The values in the table were obtained from HSE06 calculations in the unnamed plane-wave code and cover the change in volume per atom and density of states near the Fermi level of 16 point defects in crystals that contain aluminium.

| crystal | crystal structure | defect | change in volume (%) | DOS within 0.4 eV of the Fermi level (states/eV per atom) |
|---|---|---|---|---|
| AlPt | P2_13 | 6.25% Mn | 0.90 | 0.113 |
| NbAl3 | I4/mmm | 3.7% In | 1.13 | 0.129 |
| TaAlCo2 | Heusler | Si-doped, cell of 32 atoms | -0.54 | 0.138 |
| AlAs | NiAs type | Ga-doped, cell of 48 atoms | 0.28 | 0.164 |
| Al3Ni2 | P-3m1 | Pb-doped, cell of 30 atoms | 2.32 | 0.213 |
| Al3Cu2 | P-3m1 | Ga-doped, cell of 30 atoms | 0.20 | 0.217 |
| MnAl12 | Im-3 | Re-doped, cell of 52 atoms | 0.79 | 0.222 |
| AlCu3Pt4 | I4/mmm | Au-doped, cell of 32 atoms | 0.59 | 0.268 |
| Ti2AlC | P6_3/mmc | 25% Sn | 1.78 | 0.272 |
| AlNi | CsCl type | 6.25% Hf | 2.66 | 0.302 |
| TiAlCu2 | Heusler | Hf-doped, cell of 32 atoms | 1.29 | 0.326 |
| AlIr | CsCl type | 6.25% Pb | 2.73 | 0.365 |
| TiAl2NiCu4 | Pmmm | 12.5% Ge, +1% biaxial strain in the (010) plane | 0.40 | 0.408 |
| Ti3AlC | Pm-3m | Pb-doped, cell of 40 atoms | 0.77 | 0.468 |
| AlPt3 | Cu3Au type | Pb-doped, cell of 32 atoms | 2.09 | 0.473 |
| AlRu | CsCl type | W-doped, cell of 32 atoms | 0.76 | 0.518 |

The density of states near the Fermi level ranged from 0.113 states/eV per atom for AlPt with 6.25% Mn to 0.518 states/eV per atom for W-doped AlRu, so these two crystals had the lowest and the highest density of states near the Fermi level in the set. Comparing the change in volume per atom with the density of states near the Fermi level gave no clear pattern for the crystals in the table.